Calculated maximum shift of a host atom, defect formation energy and maximum gap near the Fermi level for point defects in crystals that contain arsenic

The table below holds calculated values of maximum shift of a host atom, defect formation energy and maximum gap near the Fermi level for 12 point defects in crystals that contain arsenic. All of them come from PBEsol runs in VASP 6.6.1.

| crystal | crystal structure | defect | max. shift of a host atom (Å) | defect formation energy (eV) | max. gap near the Fermi level (eV) |
|---|---|---|---|---|---|
| B6AsP5 | Cm | As-on-P antisite (site 5 of 5), cell of 36 atoms | 0.079 | 0.924 | 1.026 |
| Al5SbAs3P | Cm | Al vacancy (next to 1 As, 2 P and 1 Sb), cell of 29 atoms | 0.836 | 3.517 | 0.516 |
| GaIn2As2P | P-4m2 | O interstitial, cell of 25 atoms | 0.453 | −1.827 | 0.210 |
| In2AsP | P-4m2 | As-on-In antisite, cell of 32 atoms | 0.058 | 1.717 | 0.337 |
| Al2SbAs | P-4m2 | Sb vacancy, cell of 31 atoms | 0.660 | 2.718 | 0.354 |
| AlGa6As7 | R3m | Al-on-Ga antisite (site 1 of 6), cell of 42 atoms | 0.004 | −0.214 | 0.596 |
| MgSiAs2 | I-42d | Li interstitial, cell of 33 atoms | 0.226 | 0.255 | 0.972 |
| AlInAsP | Pmm2 | P vacancy, cell of 31 atoms | 0.510 | 3.184 | 0.660 |
| Mg3AsP | Pmm2 | Mg vacancy (site 1 of 3), cell of 29 atoms | 0.274 | 2.492 | 1.175 |
| ZnSiAs2 | I-42d | Li interstitial, cell of 33 atoms | 0.096 | 0.405 | 0.959 |
| Al2GaAsP2 | Imm2 | O interstitial, cell of 31 atoms | 0.455 | −2.076 | 1.440 |
| Al4Ga2As5P | Cm | As-on-Al antisite (site 4 of 4), cell of 36 atoms | 0.130 | 2.226 | 0.224 |

The maximum gap near the Fermi level peaks at 1.440 eV for the O interstitial in Al2GaAsP2 and bottoms out at 0.210 eV for the O interstitial in GaIn2As2P. The maximum gap near the Fermi level and the defect formation energy show no clear relation in this table. Crystals that contain indium (3 of them) reach a mean maximum gap near the Fermi level of 0.402 eV, against 0.807 eV for the rest.

The defects are neutral, and their energies refer to atoms exchanged with the pure elements.